Data brief: density of states near the Fermi level and work function of films with (110) faces

This brief covers 12 films with (110) faces. For each, it gives density of states near the Fermi level and work function. The values come from PW91 calculations run in GPAW. These calculations start from structures relaxed with PBE.

<table>
<tr><th>crystal</th><th>crystal structure</th><th>film</th><th>DOS within 0.2 eV of the Fermi level (states/eV per atom)</th><th>work function (eV)</th></tr>
<tr><td>HfTiSi4(110)</td><td>F222</td><td>4.3 Å</td><td>0.49</td><td>3.7</td></tr>
<tr><td>ScRu(110)</td><td>CsCl type</td><td>18.2 Å</td><td>0.97</td><td>4.1</td></tr>
<tr><td>TiWSi4(110)</td><td>F222</td><td>8.2 Å</td><td>0.52</td><td>4.3</td></tr>
<tr><td>PbBi(110)</td><td>P4/mmm</td><td>15.0 Å</td><td>0.65</td><td>4.0</td></tr>
<tr><td>HfC(110)</td><td>rock salt</td><td>11.5 Å</td><td>0.36</td><td>3.7</td></tr>
<tr><td>InAu2Sn2Bi(110)</td><td>–</td><td>9 Å, Bi at the surface</td><td>0.54</td><td>4.2</td></tr>
<tr><td>WSi2(110)</td><td>I4/mmm</td><td>6.9 Å</td><td>0.72</td><td>4.4</td></tr>
<tr><td>Ni2SiGe(110)</td><td>Pmm2</td><td>11.4 Å</td><td>0.26</td><td>4.7</td></tr>
<tr><td>Ta2VC3(110)</td><td>–</td><td>10 Å, V at the surface</td><td>0.45</td><td>4.4</td></tr>
<tr><td>ZrHfZn2(110)</td><td>P4mm</td><td>8.7 Å</td><td>0.87</td><td>3.9</td></tr>
<tr><td>TaC(110)</td><td>–</td><td>10 Å, Ta at the surface</td><td>0.37</td><td>4.1</td></tr>
<tr><td>MnO(110)</td><td>rock salt</td><td>9.4 Å</td><td>0.58</td><td>3.5</td></tr>
</table>

The density of states near the Fermi level and the work function show no clear relation in this table. Ni2SiGe(110) has the largest work function in the table: 4.7 eV. MnO(110) has the smallest: 3.5 eV. Split the table by whether the crystals contain hafnium. The 3 that do average 3.8 eV in work function. The rest average 4.2 eV.